Here are 12 crystals that contain iodine with their volume per atom and band gap. Every value comes from a PBEsol calculation run in CP2K 2026.2.

```
crystal           structure  volume per atom (Å³)  band gap (eV)
RbK2BiI6              Fm-3m                  53.5          2.477
KGeI3      cubic perovskite                  40.8          0.291
TlPbI3                 Cmcm                  40.5          1.918
Ba2PI                  R-3m                  39.9          1.498
CsTiI3     cubic perovskite                  38.0          0.000
Sr2AsI                 R-3m                  35.6          1.634
LiI             zinc blende                  32.1          4.216
Mg2PI                  R-3m                  24.0          0.514
KIF4                 I4/mcm                  19.5          2.580
LuBi2IO4             P4/mmm                  18.3          1.267
Zr2Fe2AsI               R3m                  17.4          0.608
NaIO3                   R3m                  17.0          0.965
```

Whatever the band gap, the volume per atom seems to go its own way in this table. No crystal in the table exceeds the band gap of LiI, at 4.216 eV, and none falls below that of CsTiI3, at 0.000 eV.